Table of band gap, electron affinity and ionisation energy for films with (001) faces

The table lists band gap, electron affinity and ionisation energy for 11 films with (001) faces. All values were calculated at the HSE06@PBE level with GPAW 26.7.0. All calculations start from structures relaxed with PBEsol.

| crystal | crystal structure | film | band gap (eV) | electron affinity (eV) | ionisation energy (eV) |
|---|---|---|---|---|---|
| PbS(001) | rock salt | 8.9 Å | 1.4 | 3.3 | 4.672 |
| LiBr(001) | rock salt | 8.1 Å | 6.0 | 1.4 | 7.365 |
| InS(001) | Pnnm | 5.9 Å | 1.4 | 4.6 | 5.973 |
| Rb2CaH4(001) | I4/mmm | 21.9 Å | 4.2 | 0.6 | 4.788 |
| NbAlO4(001) | C2/m | 6.2 Å | 5.7 | 2.4 | 8.099 |
| ZrO2(001) | P2_1/c | 10.4 Å | 5.5 | 2.8 | 8.252 |
| BaSe(001) | rock salt | 16.4 Å | 2.7 | 2.2 | 4.843 |
| LiAlO2(001) | P4_12_12 | 7.8 Å | 5.5 | 2.2 | 7.628 |
| Ga2AsP(001) | C2/m | 6.7 Å | 1.2 | 4.2 | 5.340 |
| YGaO3(001) | C2/m | 6.0 Å | 3.8 | 3.8 | 7.657 |
| AlGaInN3(001) | P2_1 | 14.7 Å | 2.8 | 4.2 | 6.976 |

In this table, the band gap tends to drop as the electron affinity rises. An example against the trend: NbAlO4(001) has an electron affinity of 2.4 eV, Rb2CaH4(001) one of 0.6 eV. The band gap of NbAlO4(001) is 5.7 eV, which is larger than 4.2 eV for Rb2CaH4(001). The electron affinity ranges from 0.6 eV for Rb2CaH4(001) to 4.6 eV for InS(001).